## Computed band gaps for crystals that contain oxygen

For 13 crystals that contain oxygen, the band gaps were calculated in Elk with PBEsol, and the table collects the results. Structural relaxation had been done separately, with PBE. The mean atomic mass needed no calculation beyond the formula.

```
crystal	structure	mean atomic mass (u)	band gap (eV)
MgO	zinc blende	20.15	3.36
GeSnO4	Cmmm	42.56	0.55
NbW3O8	P2/m	64.37	0.00
SnO2	fluorite	50.24	0.00
Cu2O	antifluorite	47.70	0.00
Bi2TeO2	I4/mmm	115.51	0.00
SrZrO3	R3m	45.37	3.38
NaNbO3	R3m	32.78	2.41
SrZrO3	cubic perovskite	45.37	3.23
KNbO3	Amm2	36.00	2.15
HfPbO3	cubic perovskite	86.74	2.34
In2CO	R-3m	64.41	0.00
BaTiO3	cubic perovskite	46.64	1.72
```

On the whole, the mean atomic mass fell as the band gap rose, though not in every case. One exception was HfPbO3: its band gap was larger than that of Cu2O (2.34 eV against 0.00 eV), yet its mean atomic mass was higher (86.74 u against 47.70 u).